We calculate the band gaps of 9 crystals that contain lithium with PBEsol+SOC in VASP and collect the values in the table below. A relaxation with PBEsol provides the crystal structures used here. Unlike the other columns, the mean atomic mass follows directly from the formula.

```
crystal,band gap (eV),mean atomic mass (u)
Li3Ag2 (P4/mmm),0.00,47.3
LiI (zinc blende),3.98,66.9
LiCo2Si (Heusler),0.00,38.2
LiI (CsCl type),2.14,66.9
LiI (wurtzite),3.99,66.9
LiI (NiAs type),4.02,66.9
LiYInP2 (Pmmm),0.00,54.5
LiYAgP2 (Pmmm),0.00,53.1
LiI (rock salt),3.97,66.9
```

Averaged over the 5 crystals that contain iodine, the band gap is 3.62 eV. The remaining crystals average 0.00 eV. The table shows a tendency for the band gap to increase with the mean atomic mass.